# Table of volume per atom and density for crystals that contain magnesium

I used MACE with MACE-MPA-0 to calculate the volume per atom and density for 8 crystals that contain magnesium. The table gives the values I obtained.

| crystal | structure | volume per atom (Å³) | density (g/cm³) |
|---|---|---|---|
| MgCdSe2 | R-3m | 22.3 | 5.5 |
| Mg2Hg3Te5 | Imm2 | 36.1 | 5.9 |
| MgSO4 | I-4 | 17.9 | 1.9 |
| CaMgRh4O8 | F-43m | 12.3 | 5.8 |
| Mg3Zn5O8 | Amm2 | 12.9 | 4.3 |
| MgZn4O5 | Cm | 12.4 | 4.9 |
| MgZn2SnO4 | Pm | 14.1 | 5.0 |
| EuMg | CsCl type | 32.6 | 4.5 |

The density ranges from 1.9 g/cm³ for MgSO4 to 5.9 g/cm³ for Mg2Hg3Te5. As far as this table shows, the volume per atom does not follow the density in any obvious way. I used the relation that density equals mean atomic mass over volume per atom. For masses in u and volumes in Å³, the factor 1.6605 converts this to g/cm³.